**Calculated outward shift of the neighbours, defect formation energy and maximum shift of a host atom of germanium vacancies**

This entry gives the calculated outward shift of the neighbours, defect formation energy and maximum shift of a host atom for 11 germanium vacancies, obtained with PBEsol in Quantum ESPRESSO 7.5.

```
crystal     crystal structure                                                defect  mean outward shift of neighbours (Å)  defect formation energy (eV)  max. shift of a host atom (Å)
Si3Ge3C2                 P3m1            Ge vacancy (next to 1 C), cell of 31 atoms                                 0.158                        -0.924                            0.5
Ge2SiN4                P2_1/m            Ge vacancy (site 2 of 2), cell of 27 atoms                                 0.050                         9.576                            0.2
Si2GeN4                    Cc                          Ge vacancy, cell of 27 atoms                                 0.016                         8.655                            0.1
Ni6SiGe                P4/mmm                          Ge vacancy, cell of 31 atoms                                -0.021                         3.458                            0.1
Ge2Sb2Te5                  Cm            Ge vacancy (site 1 of 2), cell of 35 atoms                                -0.058                         0.752                            0.4
Sc2GeTe3Se                  –                   Ge vacancy, sheet, cell of 27 atoms                                -0.120                         1.604                            0.2
TiPdGe                  P-62m  Ge vacancy (next to 6 Pd and 3 Ti), cell of 26 atoms                                -0.184                         1.552                            0.3
Ge2Sn3                    R3m            Ge vacancy (site 2 of 4), cell of 29 atoms                                -0.459                         1.298                            0.7
SiGe6Sn5                 P3m1            Ge vacancy (site 4 of 6), cell of 35 atoms                                -0.512                         1.086                            0.7
Si2GeSn                 P-4m2                          Ge vacancy, cell of 31 atoms                                -0.524                         3.098                            0.6
Si2Ge                    P3m1            Ge vacancy (site 2 of 2), cell of 23 atoms                                -0.609                         2.549                            2.0
```

A larger outward shift of the neighbours generally goes along with a smaller maximum shift of a host atom in this table, although the trend is not strict. Compared with the Ge vacancy in Sc2GeTe3Se, the Ge vacancy in Si3Ge3C2 has a larger outward shift of the neighbours (0.158 Å against -0.120 Å) and still a maximum shift of a host atom that is larger (0.5 Å against 0.2 Å).